**Table of minimum direct gaps for crystals of space group P-3m1**

This table gives calculated values of the minimum direct gaps for 9 crystals of space group P-3m1, obtained with r2SCAN+rVV10 in VASP. The mean atomic mass is obtained from the formula alone and is not an outcome of the calculations.

| crystal | minimum direct gap (eV) | mean atomic mass (u) |
|---|---|---|
| GeSb4Te7 | 0.4 | 121 |
| GaInTe2 | 0.7 | 110 |
| Cs2PtC2 | 1.4 | 97 |
| BTe | 2.8 | 69 |
| Sb2S3 | 0.6 | 68 |
| BSbN2 | 2.2 | 40 |
| BeS | 5.2 | 21 |
| AlBN2 | 2.6 | 16 |
| HC | 3.9 | 7 |

BeS has the largest minimum direct gap in the table (5.2 eV). The smallest minimum direct gap is found for GeSb4Te7 (0.4 eV). With some exceptions, the crystals with higher mean atomic masses are those with smaller minimum direct gaps. The tendency does not hold for Cs2PtC2 and Sb2S3. The mean atomic mass of Cs2PtC2, 97 u, is higher than that of Sb2S3, 68 u, but its minimum direct gap, 1.4 eV, is larger than the 0.6 eV of Sb2S3. Averaged over the 3 crystals that contain antimony, the minimum direct gap is 1.1 eV, compared with 2.8 eV for the rest. Similar mean atomic masses do not imply similar minimum direct gaps. BTe has a mean atomic mass of 69 u and Sb2S3 one of 68 u, yet their minimum direct gaps are 2.8 eV and 0.6 eV.